For 17 crystals with the Heusler structure I computed the shear modulus, density of states near the Fermi level, lattice parameter a and Fermi velocity using PBEsol as implemented in GPAW 26.7.0. The values are collected below.

| crystal | shear modulus (GPa) | DOS within 0.2 eV of the Fermi level (states/eV per atom) | a (Å) | mean Fermi velocity (×10⁵ m/s) |
|---|---|---|---|---|
| MnCo2Si | 119 | 0.306 | 5.577 | 5.1 |
| TiAlRu2 | 100 | 0.882 | 6.030 | 3.4 |
| Al2NiRu | 91 | 0.400 | 5.850 | 4.5 |
| LiAl2Rh | 63 | 0.373 | 6.002 | 8.1 |
| AlRu2W | 58 | 0.978 | 6.074 | 2.6 |
| LiGa2Ni | 54 | 0.242 | 5.850 | 9.8 |
| LiGa2Ir | 45 | 0.386 | 6.033 | 8.2 |
| LiIn2Ir | 44 | 0.361 | 6.439 | 9.0 |
| Mg2CdCu | 24 | 0.284 | 6.552 | 12.1 |
| Li2InCd | 23 | 0.280 | 6.584 | 12.3 |
| ScGaAg2 | 22 | 0.364 | 6.493 | 6.4 |
| LiAg2Sn | 22 | 0.228 | 6.550 | 12.2 |
| Ca2LiTl | 21 | 0.495 | 7.611 | 3.5 |
| Ca2LiIn | 21 | 0.542 | 7.623 | 3.5 |
| LiInAg2 | 21 | 0.270 | 6.505 | 12.7 |
| Cd2AgAu | 19 | 0.245 | 6.617 | 14.7 |
| Ni2AgGe | 10 | 0.578 | 5.883 | 5.7 |

Of all entries, MnCo2Si comes out with the highest shear modulus (119 GPa), while Ni2AgGe has the lowest (10 GPa). Where the shear modulus is higher, the lattice parameter a tends to be smaller, with some exceptions. Compare Mg2CdCu with Ni2AgGe: the first has the higher shear modulus (24 GPa against 10 GPa) and still the larger lattice parameter a (6.552 Å against 5.883 Å).